The table below lists the electron affinity, ionisation energy and minimum direct gap of 12 films with (110) faces that contain oxygen, all calculated with PBEsol in GPAW 26.7.0. One detail to keep in mind is that the crystal structures were relaxed with PBE before these calculations were made.

```
crystal         crystal structure                    film  electron affinity (eV)  ionisation energy (eV)  minimum direct gap (eV)
GeO2(110)                  rutile                   6.3 Å                    6.37                    7.98                      1.6
In2Ge2O7(110)                C2/m                  16.0 Å                    5.97                    7.41                      1.6
TiO2(110)                  rutile                  13.1 Å                    5.34                    7.41                      2.1
SiO2(110)                  C222_1                  13.2 Å                    4.92                    6.54                      1.6
CdO(110)              zinc blende                   5.5 Å                    4.77                    5.62                      0.8
CaV2O6(110)                  C2/m                   6.9 Å                    4.67                    7.41                      2.8
NbNO(110)                  I4_1md                   7.0 Å                    4.57                    6.35                      1.8
Hf2Sn3O10(110)                  –  7 Å, Hf at the surface                    4.44                    6.09                      1.7
ZnBeO2(110)                 I-42d                   7.6 Å                    3.78                    6.33                      2.7
Na2HgO2(110)               I4/mmm                   9.8 Å                    3.05                    4.86                      1.8
MgO(110)                rock salt                   7.5 Å                    2.89                    4.73                      1.8
BaO(110)                rock salt                   7.9 Å                    1.08                    2.79                      1.9
```

Next, compare ionisation energy and electron affinity. In this table, a higher ionisation energy usually goes along with a larger electron affinity. Looking closely, CaV2O6(110) and SiO2(110) do not fit the pattern. The ionisation energy is 7.41 eV for CaV2O6(110) and 6.54 eV for SiO2(110), while the electron affinity is 4.67 eV for CaV2O6(110) and 4.92 eV for SiO2(110), so the electron affinity of CaV2O6(110) is smaller. The largest electron affinity belongs to GeO2(110), at 6.37 eV. At the other end sits BaO(110), whose electron affinity of 1.08 eV is the smallest in the table.